**Crystals of space group Pmmm: density and lattice parameter a**

Listed here are 9 crystals of space group Pmmm together with their density and lattice parameter a, each value having been calculated at the vdW-DF-C09 level in SIESTA 5.4.2.

```
crystal     density (g/cm³)   a (Å)
ZrNb7N8                8.22  3.1245
Al4CoNi2Ir             8.05  2.9108
TiNb7N8                8.02  3.0922
InCuAgIr              12.69  3.8598
Nb7MoN8                8.44  3.1065
Al4CoNi2Cu             5.97  2.8656
Al4CoNi2Rh             6.59  2.8912
Mg2ZnO3                4.67  3.0076
HfNb7N8                9.09  3.1195
```

As a rule, those crystals whose lattice parameter a is larger also have a density that is higher. An exception is Mg2ZnO3 compared with Al4CoNi2Rh. Its lattice parameter a is larger: 3.0076 Å versus 2.8912 Å. Its density is lower: 4.67 g/cm³ versus 6.59 g/cm³. Along the series TiNb7N8 3.0922 Å, ZrNb7N8 3.1245 Å, HfNb7N8 3.1195 Å, which differ only in one element from the same group, the lattice parameter a rises at some steps and falls at others. Averaged over the 3 crystals that contain nickel, the lattice parameter a is 2.8892 Å. For the remaining crystals the average is 3.2184 Å.